Films with (11-20) faces: mean nearest-neighbour distance and surface energy

For a first look at films with (11-20) faces, the table shows the mean nearest-neighbour distance and surface energy of 17 of them, as calculated with MACE-MPA-0 in MACE.

```
crystal,crystal structure,film,mean nearest-neighbour distance (Å),surface energy (J/m²)
NiPt(11-20),R-3m,5.4 Å,2.5378,1.987
TaSiC2(11-20),P6_3mc,8.0 Å,1.9043,1.694
Zr(11-20),hcp,9.6 Å,3.0758,1.661
CoPd(11-20),R-3m,6.7 Å,2.5111,1.659
Mg2ZnCdO4(11-20),P3m1,8.3 Å,1.9810,0.959
GaCuO2(11-20),P6_3/mmc,4.5 Å,1.8545,0.955
CaAl2Si2(11-20),P-3m1,4.2 Å,2.5959,0.921
LiBiO3(11-20),R-3c,10.9 Å,1.9760,0.817
Ga2CO(11-20),R3m,8.2 Å,1.9364,0.812
PtTe(11-20),R-3m,4.0 Å,2.5199,0.715
NiPdBi2(11-20),P-3m1,6.3 Å,2.6751,0.707
Li2NbBiO6(11-20),R-3,10.5 Å,1.9771,0.665
Li2Si(11-20),R-3m,6.5 Å,2.4795,0.625
GaAs(11-20),wurtzite,4.1 Å,2.4494,0.512
Ga2SbAs(11-20),R3m,6.3 Å,2.5086,0.451
In2AsN(11-20),P3m1,3.9 Å,2.2249,0.268
Na2LiSbO4(11-20),P-6m2,3.6 Å,2.0075,0.231
```

The surface energy runs from 0.231 J/m² for Na2LiSbO4(11-20) up to 1.987 J/m² for NiPt(11-20). For this set of crystals, there is no clear link between the surface energy and the mean nearest-neighbour distance.

The crystals that contain arsenic, 3 in all, have a mean surface energy of 0.410 J/m², while the other crystals have a mean of 1.029 J/m². For TaSiC2(11-20), the surface energy is 1.694 J/m² and the mean nearest-neighbour distance is 1.9043 Å. For Zr(11-20), the surface energy is close at 1.661 J/m², but the mean nearest-neighbour distance is clearly different at 3.0758 Å.